**The maximum gap near the Fermi level and defect formation energy of point defects in crystals that contain selenium from calculation**

Each row of the table is one of 14 point defects in crystals that contain selenium. The columns give the maximum gap near the Fermi level and defect formation energy. All entries were obtained with PBE+D3(BJ) in CP2K 2026.2.

| crystal | crystal structure | defect | max. gap near the Fermi level (eV) | defect formation energy (eV) |
|---|---|---|---|---|
| Ga2SeS | P-6m2 | Se-on-S antisite, cell of 72 atoms | 0.931 | 0.348 |
| Sb8Se5S7 | Pm | H interstitial, cell of 41 atoms | 0.852 | 0.704 |
| GaInSeS | R3m | S vacancy, cell of 27 atoms | 0.489 | 3.327 |
| Ga4TeSe3 | P3m1 | Ga vacancy (site 1 of 4), cell of 31 atoms | 0.528 | 2.642 |
| As4Se3S3 | – | S vacancy (site 2 of 3), sheet, cell of 29 atoms | 0.615 | 1.518 |
| SbSeI | Pnma | I vacancy, cell of 23 atoms | 0.783 | 2.268 |
| Ga3InSe4 | P3m1 | Ga vacancy (site 1 of 3), cell of 31 atoms | 0.382 | 2.603 |
| Zn3Se2S | P6_3mc | Zn vacancy (next to 3 S and 1 Se), cell of 35 atoms | 1.367 | 3.691 |
| Ga2In2Se3S | P3m1 | Se-on-S antisite, +1% biaxial strain in the (0001) plane, cell of 32 atoms | 0.223 | 0.181 |
| Al4Se3S | P3m1 | S vacancy, cell of 31 atoms | 0.668 | 4.096 |
| Ga3InTeSe3 | P1 | Se vacancy (site 6 of 6), cell of 31 atoms | 0.300 | 2.039 |
| Ga8Se5S3 | Cm | Se vacancy (site 1 of 5), cell of 31 atoms | 0.331 | 2.933 |
| SnSeS | P3m1 | S-on-Sn antisite, +0.8% biaxial strain in the (0001) plane, cell of 27 atoms | 0.652 | 2.073 |
| Al3Ga5Se8 | P3m1 | Al vacancy (site 1 of 3), cell of 47 atoms | 1.002 | 2.422 |

The largest maximum gap near the Fermi level in the table belongs to the Zn vacancy in Zn3Se2S, with 1.367 eV. The smallest belongs to the Se-on-S antisite in Ga2In2Se3S, with 0.223 eV. Sorting the crystals by defect formation energy does not put them in any clear order of maximum gap near the Fermi level. The mean maximum gap near the Fermi level is 0.348 eV for the 4 crystals that contain indium. For the rest it is 0.773 eV.

The defects are neutral. Their energies refer to atoms exchanged with the pure elements.